Below are density of states near the Fermi level and maximum atomic spin moment of 7 point defects in crystals that contain cobalt. None of the values is measured. They were computed in VASP with PBE.

| crystal | crystal structure | defect | DOS within 0.4 eV of the Fermi level (states/eV per atom) | max. spin moment of an atom (μB) |
|---|---|---|---|---|
| Co | fcc | 12.5% Ru | 1.367 | 1.86 |
| FeCoNi | I4mm | Al-doped, cell of 27 atoms | 1.073 | 2.60 |
| Co2B | I4/mcm | Cl-doped, cell of 24 atoms | 1.063 | 1.03 |
| FeCo2Sn3 | Pmma | 8.33% Ge | 0.868 | 1.67 |
| Al2Co | P-3m1 | 25% Zn | 0.652 | 1.46 |
| Zr2VCoH6 | Amm2 | Hf-doped, cell of 30 atoms | 0.434 | 0.94 |
| Al2CoRh | P4/mmm | 12.5% Zn | 0.389 | 0.37 |

The trend is positive. A larger maximum atomic spin moment usually comes with a higher density of states near the Fermi level. Al-doped FeCoNi goes against this trend. Its maximum atomic spin moment is larger than that of Co with 12.5% Ru, 2.60 μB against 1.86 μB. Yet its density of states near the Fermi level is lower, 1.073 states/eV per atom against 1.367 states/eV per atom. The maximum atomic spin moment spans from 0.37 μB for Al2CoRh with 12.5% Zn to 2.60 μB for Al-doped FeCoNi.